**Ionisation energy, minimum direct gap, electron affinity and surface energy computed for films with (11-20) faces that contain phosphorus**

Below are the ionisation energy, minimum direct gap, electron affinity and surface energy of 6 films with (11-20) faces that contain phosphorus. The calculations used PBEsol as implemented in ABINIT 10.8.3.

```
crystal         crystal structure    film  ionisation energy (eV)  minimum direct gap (eV)  electron affinity (eV)  surface energy (J/m²)
K4HgP2(11-20)                R-3m  11.2 Å                   2.721                    0.664                     2.1                    0.3
AlGaSbP(11-20)               P3m1   6.1 Å                   5.063                    0.746                     4.7                    0.6
AlBP2(11-20)                  R3m   3.5 Å                   5.694                    1.562                     4.2                    0.6
Ga3As2P(11-20)               P3m1   7.9 Å                   5.082                    1.447                     4.1                    0.7
GaInP2(11-20)                 R3m   6.0 Å                   5.306                    0.669                     4.9                    0.8
Al2AsP(11-20)                 R3m   9.9 Å                   5.502                    1.194                     4.7                    0.9
```

The ionisation energy and the minimum direct gap tend to rise together: a higher ionisation energy usually comes with a larger minimum direct gap. GaInP2(11-20) and AlGaSbP(11-20) run counter to this tendency. The ionisation energy of GaInP2(11-20) (5.306 eV) exceeds that of AlGaSbP(11-20) (5.063 eV), whereas the minimum direct gap of GaInP2(11-20) (0.669 eV) is smaller than that of AlGaSbP(11-20) (0.746 eV). AlBP2(11-20) has the highest ionisation energy in the table, 5.694 eV, and K4HgP2(11-20) has the lowest ionisation energy, 2.721 eV. For the 3 entries that contain aluminium, the mean ionisation energy comes to 5.420 eV. The other entries average 4.370 eV.